## Crystals of space group I4/mmm compared by formation energy, density of states near the Fermi level and volume per atom

The table below lists the formation energy, density of states near the Fermi level and volume per atom of 9 crystals of space group I4/mmm. All values were calculated with AM05 in SIESTA.

```
crystal,formation energy (eV/atom),DOS within 0.2 eV of the Fermi level (states/eV per atom),volume per atom (Å³)
Nb2S5,-0.546,0.444,33.6
Ga2SeO2,-0.965,0.192,13.5
WSi2,-0.498,0.083,13.3
La2Bi,-0.750,1.338,33.5
CaFe2As2,-0.528,0.511,15.9
CaCd2,-0.262,0.416,24.3
InCu2,0.054,0.221,14.4
LaNi2Ge2,-0.687,0.799,16.9
Al3Cu,-0.038,0.341,14.7
```

The volume per atom ranges from 13.3 Å³ for WSi2 to 33.6 Å³ for Nb2S5. Crystals with a larger volume per atom mostly have a higher density of states near the Fermi level as well, though this is a tendency and not a strict rule. The trend does not hold for Nb2S5 and LaNi2Ge2. The volume per atom is 33.6 Å³ for Nb2S5 and 16.9 Å³ for LaNi2Ge2, while the density of states near the Fermi level is 0.444 states/eV per atom and 0.799 states/eV per atom respectively, so the density of states near the Fermi level of Nb2S5 is lower. Nb2S5 and La2Bi have nearly the same volume per atom (33.6 Å³ and 33.5 Å³) but clearly different densities of states near the Fermi level: 0.444 states/eV per atom and 1.338 states/eV per atom.